Volume per atom and density for a set of crystals of three elements

The table below lists the volume per atom and density of 15 crystals of three elements, calculated with PBE in VASP. The mean atomic mass is included for comparison. It follows from the formula and was not calculated.

```
crystal,structure,volume per atom (Å³),density (g/cm³),mean atomic mass (u)
Y2TlRe,R-3m,25.1,9.391,142.1
HfMoTe6,Pm,29.8,7.254,130.0
TaNbSb3,cubic perovskite,29.5,7.203,127.8
SrTlBr3,cubic perovskite,42.1,4.190,106.3
In2SbSe3,P6/mmm,28.5,5.713,98.1
BiSb2O2,I4/mmm,20.1,8.005,96.9
Nb2PdSe4,P-4m2,19.2,7.506,86.9
Ge2SnSe3,I4/mmm,24.5,5.649,83.5
ZrNbGe2,P4/mmm,19.3,7.074,82.3
Si3Sb2Te,Immm,37.3,3.378,75.9
GeSn2P2,I-4m2,23.2,5.323,74.4
SbAsN2,P6/mmm,16.8,5.539,56.2
ScAl3As4,Pm-3m,19.5,4.537,53.2
Mg3CdS2,P-3m1,20.4,3.391,41.6
Li4Al2Mo,P6/mmm,15.2,2.775,25.4
```

- The density and the mean atomic mass tend to rise together: a higher density usually comes with a higher mean atomic mass.
- For ZrNbGe2 (density 7.074 g/cm³, mean atomic mass 82.3 u) and SrTlBr3 (density 4.190 g/cm³, mean atomic mass 106.3 u), the tendency fails: the higher density belongs to ZrNbGe2, yet its mean atomic mass is lower.
- The lower density of SrTlBr3 compared with ZrNbGe2 comes from its volume per atom, 42.1 Å³ against 19.3 Å³. This outweighs the heavier atoms of SrTlBr3, since density is simply mean atomic mass over volume per atom.
- Among the 3 crystals that contain niobium, the density averages 7.261 g/cm³, while the others average 5.429 g/cm³.
- The density is highest for Y2TlRe and lowest for Li4Al2Mo, with values of 9.391 g/cm³ and 2.775 g/cm³.

PBE usually gives volumes slightly larger than measured ones, and so densities that are slightly too low.